The table lists maximum shift of a host atom and gap between filled and empty levels for 8 point defects in crystals that contain carbon, all computed with GFN1-xTB in tblite 0.8.0.

| crystal | crystal structure | defect | max. shift of a host atom (Å) | gap between filled and empty levels (eV) |
|---|---|---|---|---|
| Si7SnC8 | Pm | Si vacancy (site 1 of 7), cell of 31 atoms | 0.299 | 0.06 |
| Si4SnC5 | I-4 | Sn-on-Si antisite, cell of 30 atoms | 0.213 | 1.99 |
| GeC7 | P-43m | C vacancy (next to 3 C and 1 Ge), cell of 31 atoms | 0.817 | 0.00 |
| Si5SnC6 | Cm | Si vacancy (site 1 of 5), cell of 35 atoms | 0.653 | 0.03 |
| GeC | P6_3mc | Cu interstitial, cell of 33 atoms | 0.326 | 0.00 |
| Si5PbC6 | Pm | C vacancy (site 1 of 6), cell of 23 atoms | 0.716 | 0.00 |
| SiC | Cmc2_1 | Si interstitial, +2% biaxial strain in the (11-20) plane, cell of 33 atoms | 0.477 | 0.00 |
| SiGe2C3 | Cm | Si-on-C antisite (site 3 of 3), cell of 36 atoms | 0.288 | 0.59 |

A larger maximum shift of a host atom usually goes with a smaller gap between filled and empty levels. The Si vacancy in Si5SnC6 and the Cu interstitial in GeC go against this: the Si vacancy in Si5SnC6 has the larger maximum shift of a host atom (0.653 Å vs 0.326 Å), yet its gap between filled and empty levels is larger (0.03 eV vs 0.00 eV).